Comparing substitution energy and gap between filled and empty levels among point defects in crystals that contain oxygen

The following table gives calculated values for the substitution energy and gap between filled and empty levels of 8 point defects in crystals that contain oxygen. The calculations were carried out in CP2K with PBE.

| crystal | crystal structure | defect | substitution energy (eV) | gap between filled and empty levels (eV) |
|---|---|---|---|---|
| Zr2SiGeO8 | I-4 | Hf-doped, cell of 24 atoms | -0.459 | 3.99 |
| HfSiSn2O8 | C2/m | Ge-doped, cell of 36 atoms | -0.183 | 2.11 |
| LaYAl2O6 | R32 | Lu-doped, cell of 40 atoms | 0.386 | 4.79 |
| LiNbO3 | R3c | Na-doped, cell of 40 atoms | 0.711 | 3.43 |
| AlInCdO4 | R3m | Si-doped, cell of 28 atoms | 1.398 | 0.00 |
| ScTaO4 | C2/c | Zr-doped, cell of 24 atoms | 1.505 | 0.00 |
| ScZnInO4 | Imma | Ga-doped, cell of 28 atoms | 4.285 | 2.03 |
| MgZnSiGeO6 | R3 | Sb-doped, cell of 40 atoms | 7.302 | 0.00 |

In most cases, a crystal whose gap between filled and empty levels is larger has a substitution energy that is lower. Not every crystal fits this picture. For Ga-doped ScZnInO4 the gap between filled and empty levels is 2.03 eV, which is larger than the 0.00 eV of Si-doped AlInCdO4, but for Si-doped AlInCdO4 the substitution energy is 1.398 eV, and that of Ga-doped ScZnInO4, 4.285 eV, is higher.